**Crystals that contain oxygen compared by effective hole mass, mean nearest-neighbour distance and effective electron mass**

This entry covers 20 crystals that contain oxygen. Their effective hole mass, mean nearest-neighbour distance and effective electron mass were calculated with PBE, using CP2K. The mean atomic mass needs no calculation. The formula fixes it.

\begin{tabular}{lrrrrr}
\hline
crystal & structure & hole mass (mₑ) & mean nearest-neighbour distance (Å) & mean atomic mass (u) & electron mass (mₑ) \\
\hline
Si2N2O & Cmc2\_1 & 2.3 & 1.67 & 20.04 & 0.5 \\
MgP2O6 & P4\_2/mnm & 1.8 & 1.75 & 20.25 & 0.4 \\
MgSc2O4 & I4/mmm & 1.1 & 1.89 & 25.46 & 0.9 \\
SiGeO4 & P6\_3 & 2.1 & 1.64 & 27.45 & 0.6 \\
GaBSO2 & Ima2 & 3.4 & 1.69 & 28.92 & 0.4 \\
ScInSi2O7 & C2 & 2.4 & 1.73 & 29.81 & 0.5 \\
SnPO3 & P2\_1/c & 1.6 & 1.68 & 39.54 & 1.2 \\
ZrGe2SnO8 & Cmmm & 1.7 & 1.97 & 40.27 & 0.3 \\
HfSi2Ge2Sn3O16 & Pmm2 & 1.6 & 1.89 & 41.33 & 0.2 \\
KIO3 & R3m & 0.6 & 2.09 & 42.80 & 0.4 \\
HfSiO4 & Cmmm & 1.7 & 1.86 & 45.10 & 0.5 \\
Sr2YSbO6 & Fm-3m & 1.4 & 2.23 & 48.19 & 0.4 \\
LuVO4 & I4\_1/amd & 5.3 & 1.81 & 48.32 & 1.1 \\
BaSr2Zr3O9 & P-3m1 & 1.2 & 2.27 & 48.68 & 0.5 \\
Ba2ZrTiO6 & Amm2 & 1.4 & 2.15 & 50.97 & 0.7 \\
HfGeO4 & Cmmm & 1.7 & 1.96 & 52.52 & 0.3 \\
LiAg3O2 & R-3m & 0.6 & 1.95 & 60.42 & 2.3 \\
ZrTiPb2O6 & Fm-3m & 0.4 & 2.17 & 64.95 & 0.7 \\
TiSnPb2O6 & Amm2 & 0.6 & 2.03 & 67.70 & 0.5 \\
ZrSnPb2O6 & P4mm & 1.0 & 2.17 & 72.03 & 0.4 \\
\hline
\end{tabular}

LuVO4 has the largest effective hole mass in the table, at 5.3 mₑ. ZrTiPb2O6 has the smallest, at 0.4 mₑ. In this table, the effective hole mass tends to be smaller where the mean nearest-neighbour distance is larger.

Sr2YSbO6 and LiAg3O2 do not fit the tendency. The mean nearest-neighbour distance is 2.23 Å for Sr2YSbO6 and 1.95 Å for LiAg3O2. The effective hole mass is 1.4 mₑ for Sr2YSbO6 and 0.6 mₑ for LiAg3O2, so the effective hole mass of Sr2YSbO6 is larger. LuVO4 and SiGeO4 form a further exception. LuVO4 has the larger mean nearest-neighbour distance, 1.81 Å against 1.64 Å, yet its effective hole mass is larger, 5.3 mₑ against 2.1 mₑ. The mean effective hole mass is 0.7 mₑ for the 3 crystals that contain lead. It is 1.9 mₑ for the remaining ones.